Using VASP, we computed the maximum shift of a host atom and outward shift of the neighbours of 8 point defects in crystals that contain phosphorus at the r2SCAN level. The results are listed in the table.

```
crystal	crystal structure	defect	max. shift of a host atom (Å)	mean outward shift of neighbours (Å)
Ta2Nb4AsP5	Cm	Nb vacancy (site 2 of 4), cell of 35 atoms	0.07	-0.010
In3AsPN	P3m1	N vacancy, cell of 23 atoms	0.52	0.015
GaIn2AsP2	P3m1	In-on-As antisite, cell of 24 atoms	0.20	0.118
NiP2O6	C2/c	Ni vacancy (site 2 of 2), cell of 35 atoms	0.56	0.236
In5Sb2P3	Cm	P vacancy (site 3 of 3), cell of 29 atoms	0.65	-0.153
Al8As5P3	Pm	As vacancy (site 2 of 5), cell of 31 atoms	0.33	-0.173
Ca2Cu6P5	I4/mmm	P vacancy (site 1 of 3), cell of 25 atoms	0.16	0.048
FeP2	Pnnm	P vacancy, cell of 23 atoms	0.32	0.170
```

Across the crystals listed, the maximum shift of a host atom gives no reliable indication of the outward shift of the neighbours.